We computed the net spin moment per atom and density of states near the Fermi level of 6 crystals that contain zirconium at the PBE level in SIESTA 5.4.2, and the table gathers the values. It should be kept in mind that calculations like these do not show whether each of these crystals can be made, and some have so far existed only on paper.

```
crystal	structure	net moment per atom (μB)	DOS within 0.2 eV of the Fermi level (states/eV per atom)
Zr2HfVN4	P4mm	0.22	0.479
Zr2Co3Ni	R-3m	0.21	1.219
Zr3CrN4	R-3m	0.25	0.295
ZrHfCr2N4	Cmmm	0.75	0.357
SrZrFe2O6	P4/mmm	0.55	0.520
ZrHfCr3N5	Imm2	0.80	0.284
```

Of all the entries, Zr2Co3Ni reaches the highest density of states near the Fermi level (1.219 states/eV per atom), while ZrHfCr3N5 has the lowest density of states near the Fermi level (0.284 states/eV per atom). The net spin moment per atom and the density of states near the Fermi level largely run against each other here: a larger net spin moment per atom usually comes with a lower density of states near the Fermi level. The trend does not hold for ZrHfCr2N4 and Zr3CrN4. Although the net spin moment per atom of ZrHfCr2N4 is larger (0.75 μB versus 0.25 μB), its density of states near the Fermi level (0.357 states/eV per atom) is higher than that of Zr3CrN4 (0.295 states/eV per atom). The mean density of states near the Fermi level is 0.312 states/eV per atom among the 3 entries that contain chromium and 0.739 states/eV per atom among those that do not.